# Calculated volume per atom and band gap of crystals that contain antimony

Calculations with r2SCAN+D4 in the unnamed code yielded the volume per atom and band gap of 10 crystals that contain antimony, which are listed below.

| crystal | volume per atom (Å³) | band gap (eV) |
|---|---|---|
| GaBSbN (P-6m2) | 19.04 | 0.0 |
| Al4SbPS3 (P-6m2) | 20.45 | 0.0 |
| AgSbSeS (R3m) | 22.18 | 0.2 |
| ZnSb2 (Pa-3) | 24.61 | 0.0 |
| AuSb2 (fluorite) | 26.31 | 0.0 |
| Al4BiSbAs2 (R3m) | 26.39 | 0.4 |
| GaSb (zinc blende) | 28.44 | 0.5 |
| GaAlSb2 (Pmn2_1) | 28.82 | 1.1 |
| GaAlSb2 (R3m) | 28.83 | 0.7 |
| AgBiSbI (R3m) | 31.45 | 0.3 |

For the 4 crystals that contain gallium, the mean band gap amounts to 0.6 eV. The remaining crystals average 0.1 eV. The data suggest that the volume per atom is generally larger in crystals whose band gap is larger. An exception is AgSbSeS: its band gap (0.2 eV) is larger than that of AuSb2 (0.0 eV), yet its volume per atom (22.18 Å³) is smaller than that of AuSb2 (26.31 Å³).